## Calculated minimum optical phonon frequency, maximum zone-centre phonon frequency without LO shift and formation energy for crystals that contain carbon

Below are 12 crystals that contain carbon with their minimum optical phonon frequency, maximum zone-centre phonon frequency without LO shift and formation energy. Each value was calculated in the unnamed plane-wave code with PBE.

| crystal | structure | min. optical phonon at Γ (cm⁻¹) | max. phonon at Γ, no LO shift (cm⁻¹) | formation energy (eV/atom) |
|---|---|---|---|---|
| Si2SnCO8 | Cmmm | -531 | 926 | -1.33 |
| Si3Ge4Sn2C | Cm | 43 | 667 | 0.25 |
| ScGa3C3 | P6_3/mmc | 73 | 675 | 0.06 |
| HfTi5W2C8 | C2/m | 87 | 726 | -0.69 |
| TiTa2NbC4 | R3m | 98 | 684 | -0.73 |
| Si9C | I-4m2 | 106 | 555 | 0.17 |
| HfTa2C3 | Immm | 123 | 637 | -0.79 |
| Ta6CN5 | Amm2 | 136 | 752 | -1.05 |
| LaB5C | P4mm | 179 | 1279 | -0.33 |
| ScNbC2 | R-3m | 193 | 683 | -0.68 |
| GeSnC14 | P-42m | 197 | 1181 | 1.02 |
| TaC | WC type | 486 | 495 | -0.24 |

The formation energy is highest for GeSnC14 and lowest for Si2SnCO8. The values are 1.02 eV/atom and -1.33 eV/atom. In this table, the maximum zone-centre phonon frequency without LO shift says little about the formation energy. Negative entries in the phonon table mark imaginary frequencies. A structure with an imaginary frequency is not stable in the form given here.